**Computed values for crystals that contain lanthanum: density, c-axis lattice thermal conductivity at 300 K and volume per atom**

Calculated with PET-MAD-S 1.6 in UPET 0.3.1, the density, c-axis lattice thermal conductivity at 300 K and volume per atom of 12 crystals that contain lanthanum are set out below. Unlike the other values, the mean atomic mass is fixed by the formula and was not calculated.

| crystal | density (g/cm³) | mean atomic mass (u) | c-axis lattice thermal conductivity at 300 K (W/(m K)) | volume per atom (Å³) |
|---|---|---|---|---|
| LaAlO3 (R-3c) | 6.577 | 42.8 | 11.62 | 10.8 |
| KLaO2 (R-3m) | 4.704 | 52.5 | 2.36 | 18.5 |
| LaOF (R-3m) | 6.047 | 58.0 | 5.07 | 15.9 |
| LaSF (P4/nmm) | 5.499 | 63.3 | 4.13 | 19.1 |
| LaClO (P4/nmm) | 5.390 | 63.5 | 1.92 | 19.5 |
| La2O3 (R-3) | 5.764 | 65.2 | 2.47 | 18.8 |
| La2O3 (R-3c) | 6.172 | 65.2 | 5.05 | 17.5 |
| La2SeO2 (P-3m1) | 6.259 | 77.8 | 7.48 | 20.6 |
| NaLaSe2 (R-3m) | 4.701 | 80.0 | 1.27 | 28.2 |
| LaBi2ClO4 (P4/mmm) | 7.603 | 82.0 | 0.67 | 17.9 |
| KLaTe2 (R-3m) | 4.606 | 108.3 | 1.44 | 39.0 |
| CsLaTe2 (R-3m) | 5.037 | 131.8 | 1.32 | 43.4 |

At 11.62 W/(m K), the c-axis lattice thermal conductivity at 300 K of LaAlO3 is the highest in the table. The c-axis lattice thermal conductivity at 300 K of LaBi2ClO4, at 0.67 W/(m K), is the lowest. Where the c-axis lattice thermal conductivity at 300 K is higher, the mean atomic mass is generally lower. The tendency does not hold for La2SeO2 and KLaO2. Here the crystal with the higher c-axis lattice thermal conductivity at 300 K, La2SeO2 (7.48 W/(m K) against 2.36 W/(m K)), has the higher mean atomic mass (77.8 u against 52.5 u).